**Calculated minimum optical phonon frequency and formation energy of crystals of space group P3m1 that contain oxygen**

For 12 crystals of space group P3m1 that contain oxygen, the table gives the minimum optical phonon frequency and formation energy obtained from PBEsol calculations in VASP 6.6.1.

```json
[
  {"crystal": "GaCuSeO", "min. optical phonon at Γ (cm⁻¹)": -45, "formation energy (eV/atom)": -0.605},
  {"crystal": "Zn3CdO4", "min. optical phonon at Γ (cm⁻¹)": 45, "formation energy (eV/atom)": -1.339},
  {"crystal": "YAuSO", "min. optical phonon at Γ (cm⁻¹)": -98, "formation energy (eV/atom)": -1.353},
  {"crystal": "MgZnHgO3", "min. optical phonon at Γ (cm⁻¹)": 29, "formation energy (eV/atom)": -1.431},
  {"crystal": "YAgSO", "min. optical phonon at Γ (cm⁻¹)": -81, "formation energy (eV/atom)": -1.489},
  {"crystal": "Cd4SiGeO8", "min. optical phonon at Γ (cm⁻¹)": 20, "formation energy (eV/atom)": -1.597},
  {"crystal": "MgZn2CdO4", "min. optical phonon at Γ (cm⁻¹)": 46, "formation energy (eV/atom)": -1.645},
  {"crystal": "ScInO3", "min. optical phonon at Γ (cm⁻¹)": 134, "formation energy (eV/atom)": -2.540},
  {"crystal": "ScGaO3", "min. optical phonon at Γ (cm⁻¹)": 75, "formation energy (eV/atom)": -2.618},
  {"crystal": "Mg4SiGeO8", "min. optical phonon at Γ (cm⁻¹)": 133, "formation energy (eV/atom)": -2.627},
  {"crystal": "ScAlO3", "min. optical phonon at Γ (cm⁻¹)": 132, "formation energy (eV/atom)": -3.211},
  {"crystal": "LuAlO3", "min. optical phonon at Γ (cm⁻¹)": 128, "formation energy (eV/atom)": -3.231}
]
```

The minimum optical phonon frequency and the formation energy tend to move in opposite directions: crystals with a higher minimum optical phonon frequency mostly show a lower formation energy. An exception is Zn3CdO4 against YAgSO: Zn3CdO4 has the higher minimum optical phonon frequency of the two (45 cm⁻¹ against -81 cm⁻¹), yet its formation energy of -1.339 eV/atom is higher than that of YAgSO (-1.489 eV/atom).

Negative entries in the phonon table stand for imaginary frequencies. Where one appears, the structure is not stable in the form considered.